Here I collect 11 crystals of space group Pmc2_1 together with their minimum optical phonon frequency, shear modulus and Poisson's ratio. All values come from my own PET-MAD-S 1.6 calculations in UPET.

```
crystal   min. optical phonon at Γ (cm⁻¹)  shear modulus (GPa)  Poisson's ratio
HfVB2                                 142               180.30             0.15
HfTiSiC                               129               116.35             0.24
ZrHfB2                                122               134.25             0.17
SrCaH4                                100                32.17             0.20
Th2SiGe                                73                46.29             0.29
MgZnSe2                                52                21.72             0.32
HfPtSi2                                49                59.05             0.32
PdPtSi2                                47                68.26             0.31
CdZnS2                                 46                22.30             0.35
PdPtSiGe                               40                58.63             0.33
ZnCdTe2                                30                15.90             0.33
```

The shear modulus ranges from 15.90 GPa for ZnCdTe2 up to 180.30 GPa for HfVB2. As a rough rule, the higher the shear modulus, the lower the Poisson's ratio, with some exceptions. I would point to HfPtSi2 and SrCaH4 as a case that goes against this. Although HfPtSi2 has the higher shear modulus (59.05 GPa, compared with 32.17 GPa), its Poisson's ratio (0.32) is higher than that of SrCaH4 (0.20). The 4 crystals that contain hafnium have a mean shear modulus of 122.49 GPa, the others one of 37.90 GPa.